I ran 7 crystals that contain gallium through CP2K at the PBE level. The table gives their shear modulus, volume per atom and elastic constant C12.

```
crystal             shear modulus (GPa)  volume per atom (Å³)  C12 (GPa)
GaIn5P6 (P31m)                    33.31                25.667         43
GaPt3 (Cu3Au type)                84.76                15.324        177
AlGaBi2 (R3m)                     21.03                33.501         23
GaInP2 (P3m1)                     36.90                23.854         44
YGa3 (Cu3Au type)                 36.60                19.716         42
Al2GaInN4 (P-4m2)                 91.22                12.213         50
GaNi3Hg2 (P4/mmm)                 32.39                14.774        123
```

The highest elastic constant C12 in the table belongs to GaPt3 (177 GPa). The lowest belongs to AlGaBi2 (23 GPa). Crystals with a higher elastic constant C12 mostly have a smaller volume per atom. It's a tendency, not a rule. The trend breaks for GaPt3 and Al2GaInN4. Their elastic constants C12 are 177 GPa and 50 GPa, their volumes per atom 15.324 Å³ and 12.213 Å³. So GaPt3 has the higher elastic constant C12 but a larger volume per atom.